Exercise: comparing change in volume per atom, distance to the site's neighbours and density of states near the Fermi level across point defects in crystals that contain niobium

We start from a table of 9 point defects in crystals that contain niobium. The columns give the change in volume per atom, distance to the site's neighbours and density of states near the Fermi level, which were obtained from PBEsol calculations run in Quantum ESPRESSO.

```json
[
  {"crystal": "TaNbCN", "crystal structure": "Pm", "defect": "12.5% O", "change in volume (%)": -0.330, "mean distance to neighbours (Å)": 2.2575, "DOS within 0.4 eV of the Fermi level (states/eV per atom)": 0.428},
  {"crystal": "NbCr2", "crystal structure": "cubic Laves", "defect": "Hf-doped, cell of 24 atoms", "change in volume (%)": 0.747, "mean distance to neighbours (Å)": 2.8950, "DOS within 0.4 eV of the Fermi level (states/eV per atom)": 1.048},
  {"crystal": "Nb2W3C2N3", "crystal structure": "P3m1", "defect": "25% Hf", "change in volume (%)": 0.897, "mean distance to neighbours (Å)": 2.3304, "DOS within 0.4 eV of the Fermi level (states/eV per atom)": 0.283},
  {"crystal": "Hf3Nb2Al3", "crystal structure": "P6_3/mcm", "defect": "12.5% Sc", "change in volume (%)": 0.924, "mean distance to neighbours (Å)": 2.7991, "DOS within 0.4 eV of the Fermi level (states/eV per atom)": 0.774},
  {"crystal": "TaNbN2", "crystal structure": "Pmm2", "defect": "25% C", "change in volume (%)": 1.240, "mean distance to neighbours (Å)": 2.2184, "DOS within 0.4 eV of the Fermi level (states/eV per atom)": 0.336},
  {"crystal": "Nb4CN3", "crystal structure": "Cmmm", "defect": "16.7% B", "change in volume (%)": 1.452, "mean distance to neighbours (Å)": 2.2281, "DOS within 0.4 eV of the Fermi level (states/eV per atom)": 0.410},
  {"crystal": "NbAl2Co", "crystal structure": "P4/mmm", "defect": "25% Hf", "change in volume (%)": 1.562, "mean distance to neighbours (Å)": 2.7413, "DOS within 0.4 eV of the Fermi level (states/eV per atom)": 0.760},
  {"crystal": "Ba2NbFeO6", "crystal structure": "P4/mmm", "defect": "16.7% F", "change in volume (%)": 1.850, "mean distance to neighbours (Å)": 2.0545, "DOS within 0.4 eV of the Fermi level (states/eV per atom)": 0.290},
  {"crystal": "TiNbC2", "crystal structure": "R-3m", "defect": "25% B", "change in volume (%)": 2.440, "mean distance to neighbours (Å)": 2.2393, "DOS within 0.4 eV of the Fermi level (states/eV per atom)": 0.303}
]
```

Now compare density of states near the Fermi level with distance to the site's neighbours. On the whole, the crystals with a higher density of states near the Fermi level are also the ones whose distance to the site's neighbours is larger. An exception appears with TaNbN2 with 25% C and Nb2W3C2N3 with 25% Hf. Although TaNbN2 with 25% C has the higher density of states near the Fermi level (0.336 states/eV per atom against 0.283 states/eV per atom), its distance to the site's neighbours of 2.2184 Å is smaller than the 2.3304 Å of Nb2W3C2N3 with 25% Hf.